Calculated effective electron mass, band gap, volume per atom and formation energy of crystals that contain lanthanum

This table gives the effective electron mass, band gap, volume per atom and formation energy for 13 crystals that contain lanthanum. The values come from calculations with LDA, done in GPAW.

```
crystal	electron mass (mₑ)	band gap (eV)	volume per atom (Å³)	formation energy (eV/atom)
LaYAl2O6 (R32)	1.26	4.54	10.23	-3.6916
LaLuO3 (P3m1)	1.09	4.00	13.89	-3.7331
LaYV2O8 (I-4m2)	1.07	2.98	13.55	-3.3407
LaLuV2O8 (I-4m2)	1.07	2.94	13.31	-3.2942
LaScO3 (P3m1)	1.01	3.55	13.15	-3.6774
LaYO3 (P3m1)	0.97	4.00	14.21	-3.8016
LaYGa2O6 (I-42m)	0.81	3.65	11.13	-3.0061
LaYH6O6 (P-6)	0.55	3.78	8.76	-2.2278
KLaTi2O6 (Fm-3m)	0.53	1.78	11.44	-3.3803
CsLaS2 (R-3m)	0.53	2.21	30.58	-2.0098
KLaTe2 (R-3m)	0.48	1.43	35.88	-1.4638
LaTaSn2O6 (Fm-3m)	0.26	1.16	15.31	-2.3048
NaLaSn2O6 (Fm-3m)	0.24	2.08	12.60	-2.3541
```

- Crystals with a larger effective electron mass mostly have a larger band gap as well. There are exceptions.
- LaLuV2O8 and LaYH6O6 go against this tendency. The effective electron mass of LaLuV2O8 is larger, 1.07 mₑ against 0.55 mₑ. Yet its band gap is smaller, 2.94 eV against 3.78 eV.
- Of all crystals in the table, LaYAl2O6 has the largest effective electron mass, at 1.26 mₑ. The smallest effective electron mass belongs to NaLaSn2O6, at 0.24 mₑ.